# Calculated defect formation energy and maximum atomic spin moment for point defects in crystals that contain sulfur

Each row is one of 10 point defects in crystals that contain sulfur. The defect formation energy and maximum atomic spin moment come from calculations with PBEsol. The program was GPAW.

```
crystal	crystal structure	defect	defect formation energy (eV)	max. spin moment of an atom (μB)
ZnS	Imm2	H interstitial, +0.75% biaxial strain in the (110) plane, cell of 33 atoms	2.31	0.2
Mn2FeSe2S	P3m1	Mn-on-S antisite, cell of 24 atoms	1.66	3.7
Rb4MoS4	P-43m	S vacancy, cell of 35 atoms	3.10	1.5
GaMo4S8	F-43m	Mo vacancy, cell of 25 atoms	3.00	0.0
MnCr2S4	spinel	Cr-on-Mn antisite, cell of 28 atoms	0.63	3.8
Zn2SeS	P-4m2	Zn-on-S antisite, cell of 32 atoms	4.75	0.3
MnCd4S5	R3m	S vacancy (site 1 of 5), cell of 29 atoms	2.69	4.2
CrCuS2	R3m	Cu-on-S antisite (4-fold site), cell of 28 atoms	4.03	2.6
Na4MnSN2	P4/mmm	Na vacancy (10-fold site), cell of 31 atoms	0.32	0.1
PtS	P4_2/mmc	Pt vacancy, −1% biaxial strain in the (001) plane, cell of 31 atoms	1.96	0.0
```

For the 4 crystals that contain manganese, the maximum atomic spin moment averages 3.0 μB. For all the others it averages 0.8 μB. These crystals show no clear relation between maximum atomic spin moment and defect formation energy.